This data set holds 11 crystals of space group P-6m2 that contain selenium with their density, elastic constant C33 and Young's modulus, all calculated with rVV10 using the unnamed code.

\begin{tabular}{lrrr}
\hline
crystal & density (g/cm³) & C33 (GPa) & Young's modulus (GPa) \\
\hline
W3MoSe8 & 8.286 & 56 & 81.74 \\
NbW3Se8 & 8.126 & 58 & 75.56 \\
WMoTe2Se2 & 8.040 & 53 & 73.91 \\
WMoSe4 & 7.719 & 56 & 80.01 \\
WMo3Se8 & 7.150 & 55 & 78.31 \\
MoTeSe & 7.030 & 53 & 71.51 \\
WMoSe2S2 & 6.977 & 56 & 86.43 \\
NbFeTe2Se2 & 6.500 & 60 & 34.05 \\
TiMo3Se8 & 6.180 & 54 & 66.16 \\
GaTlSeS & 5.886 & 43 & 35.76 \\
NbSbSe4 & 5.843 & 42 & 25.70 \\
\hline
\end{tabular}

A higher density tended to go with a higher Young's modulus in this table. Not every pair followed it. NbW3Se8 had a higher density than WMoSe2S2 (8.126 g/cm³ against 6.977 g/cm³), but a Young's modulus of 75.56 GPa, which was lower than the 86.43 GPa of WMoSe2S2. Likewise, WMoTe2Se2 had a higher density than WMo3Se8, 8.040 g/cm³ compared with 7.150 g/cm³. Its Young's modulus, at 73.91 GPa, was nevertheless lower than the 78.31 GPa recorded for WMo3Se8. The density was highest for W3MoSe8 and lowest for NbSbSe4, with values of 8.286 g/cm³ and 5.843 g/cm³.